Notes on mean nearest-neighbour distance, electron affinity, ionisation energy and minimum direct gap in films that contain oxygen

Calculated mean nearest-neighbour distance, electron affinity, ionisation energy and minimum direct gap for 13 films that contain oxygen (RPBE, SIESTA 5.4.2).

```
crystal	crystal structure	film	mean nearest-neighbour distance (Å)	electron affinity (eV)	ionisation energy (eV)	minimum direct gap (eV)
Zr3Hf3Se4O8(001)	–	8 Å, Se at the surface	2.217	4.74	6.3	1.56
Zr3Hf3S4O8(001)	–	8 Å, S at the surface	2.174	4.68	6.8	2.14
In2O3(10-11)	R-3c	9.2 Å	2.120	5.54	6.3	0.74
SnO2(001)	–	8 Å, Sn at the surface	2.041	5.80	6.2	0.43
ZrHfO4(001)	–	8 Å, O at the surface	2.033	2.73	6.1	3.35
Hf2Sn3O10(001)	–	8 Å, Hf at the surface	2.013	3.66	4.9	1.24
Ta2O5(010)	Cmmm	19.7 Å	1.951	4.39	5.3	1.87
TiO2(100)	P4_2/mnm	9.2 Å	1.857	4.88	7.3	2.41
Si2Sn3O10(001)	–	8 Å, Si at the surface	1.827	7.37	7.7	0.46
GeO2(0001)	P3_221	7.7 Å	1.805	5.64	8.0	2.37
SiGeO4(110)	I4_1md	6.5 Å	1.796	5.76	8.2	2.47
ZrSiO4(110)	I4_1/amd	4.7 Å	1.755	3.76	7.5	3.86
SiO2(100)	rutile	4.2 Å	1.720	4.31	8.8	4.49
```

The highest ionisation energy in the table is that of SiO2(100) (8.8 eV), the lowest that of Hf2Sn3O10(001) (4.9 eV). In crystals whose ionisation energy is higher, the mean nearest-neighbour distance is mostly smaller.

The trend fails for Zr3Hf3S4O8(001) and Ta2O5(010). Although the ionisation energy of Zr3Hf3S4O8(001) is higher (6.8 eV, against 5.3 eV), its mean nearest-neighbour distance is larger, at 2.174 Å against 1.951 Å. The 4 crystals that contain silicon have a mean ionisation energy of 8.1 eV, the others one of 6.4 eV.